**Computed maximum atomic spin moment, degree of spin polarisation near the Fermi level and density of states near the Fermi level of crystals of space group P4/mmm**

The table below lists maximum atomic spin moment, degree of spin polarisation near the Fermi level and density of states near the Fermi level for 11 crystals of space group P4/mmm, all calculated with LDA in FLEUR. Before these calculations, the crystal structures were relaxed with a different method, PBEsol.

```
crystal    max. spin moment of an atom (μB)  degree of spin polarisation (%)  DOS within 0.2 eV of the Fermi level (states/eV per atom)
Eu2TeS                                6.749                               94                                                       1.98
PrIn5Rh                               2.043                               79                                                       1.71
CoNi6Pt                               1.754                               66                                                       1.51
FeNi6Pt                               2.717                               54                                                       1.32
Fe5Co3Ni2                             2.635                               64                                                       1.13
Fe5Co3Pd2                             2.818                               62                                                       0.94
Fe5Co3Pt2                             2.756                               52                                                       0.92
Fe2CoPd                               2.696                               57                                                       0.85
Fe4Co3Pd                              2.727                               59                                                       0.81
HfCrCN                                1.767                               45                                                       0.67
TiFePd6                               3.283                               23                                                       0.66
```

At one end of the degree of spin polarisation near the Fermi level range we find Eu2TeS with 94 %, and at the other end TiFePd6 with 23 %. The degree of spin polarisation near the Fermi level and the density of states near the Fermi level move in the same direction for most of these crystals, with a higher degree of spin polarisation near the Fermi level generally meaning a higher density of states near the Fermi level. Look at Fe5Co3Pd2 and FeNi6Pt to see that the rule is not strict: Fe5Co3Pd2 has a higher degree of spin polarisation near the Fermi level (62 % against 54 %), but a lower density of states near the Fermi level (0.94 states/eV per atom against 1.32 states/eV per atom). Look at Fe5Co3Ni2 64 %, Fe5Co3Pd2 62 %, Fe5Co3Pt2 52 %: a single element moves down its group, and the degree of spin polarisation near the Fermi level goes down every time.